Results for point defects in crystals that contain oxygen, maximum atomic spin moment and distance to the site's neighbours

For 11 point defects in crystals that contain oxygen, maximum atomic spin moment and distance to the site's neighbours were computed with r2SCAN+rVV10, using the unnamed plane-wave code, and are collected below.

```
crystal    crystal structure                      defect  max. spin moment of an atom (μB)  mean distance to neighbours (Å)
BaAl2O4               P6_322   P-doped, cell of 42 atoms                             0.427                            2.290
La2MgGeO6                R-3  Sb-doped, cell of 70 atoms                             0.217                            2.067
Sr2RuO4               I4/mmm  Fe-doped, cell of 35 atoms                             3.920                            1.992
Al2O3                   R-3c  Ni-doped, cell of 70 atoms                             2.042                            1.978
PbTiO3                  P4mm  Sb-doped, cell of 40 atoms                             0.123                            1.964
MoO3                    Pnma                    12.5% Au                             0.839                            1.953
TiSi2O6                 C222  Ta-doped, cell of 36 atoms                             0.250                            1.901
LaVO4                 P2_1/c   W-doped, cell of 24 atoms                             0.698                            1.804
LiNbO3                   R3c                      25% Si                             0.733                            1.802
MgVO3                   Cmcm  Fe-doped, cell of 40 atoms                             3.696                            1.727
BaO2                  I4/mmm  Si-doped, cell of 24 atoms                             0.179                            1.653
```

The largest distance to the site's neighbours in the table belongs to P-doped BaAl2O4 (2.290 Å), the smallest distance to the site's neighbours to Si-doped BaO2 (1.653 Å). For this set, distance to the site's neighbours shows no obvious dependence on maximum atomic spin moment.